### The mean nearest-neighbour distance, work function, surface energy and band gap of films that contain magnesium

The following table holds the mean nearest-neighbour distance, work function, surface energy and band gap of 9 films that contain magnesium. Each value was obtained from a PBEsol calculation in the unnamed plane-wave code.

| crystal | crystal structure | film | mean nearest-neighbour distance (Å) | work function (eV) | surface energy (J/m²) | band gap (eV) |
|---|---|---|---|---|---|---|
| MgZnO2(100) | Cmmm | 15.5 Å | 1.9216 | 6.0 | 2.955 | 0.00 |
| MgMoN2(11-20) | P6_3/mmc | 5.8 Å | 1.9888 | 3.5 | 3.393 | 0.00 |
| MgNi2P(100) | Pnma | 12.8 Å | 2.3047 | 3.5 | 1.642 | 0.00 |
| MgNb2S4(100) | Pnnm | 11.5 Å | 2.4477 | 4.6 | 1.661 | 0.00 |
| Mg2Si(311) | antifluorite | 22.9 Å | 2.6644 | 3.7 | 1.252 | 0.00 |
| MgPd2Pt5(100) | I4/mmm | 9.7 Å | 2.7028 | 5.2 | 2.153 | 0.00 |
| Mg2PtSn(0001) | P6_3/mmc | 8.4 Å | 2.7117 | 2.6 | 0.984 | 0.00 |
| MgAl5(010) | C2/m | 5.8 Å | 2.8078 | 4.1 | 0.979 | 0.00 |
| CaMg2(10-10) | P6_3/mmc | 5.4 Å | 3.1696 | 3.0 | 0.697 | 0.00 |

Among these crystals, CaMg2(10-10) reaches the largest mean nearest-neighbour distance. The crystal with the smallest mean nearest-neighbour distance is MgZnO2(100). On the whole, the crystals with the higher surface energy are those with the smaller mean nearest-neighbour distance. One exception is MgPd2Pt5(100). Its surface energy of 2.153 J/m² exceeds the 1.642 J/m² of MgNi2P(100), but its mean nearest-neighbour distance (2.7028 Å) is larger than that of MgNi2P(100) (2.3047 Å).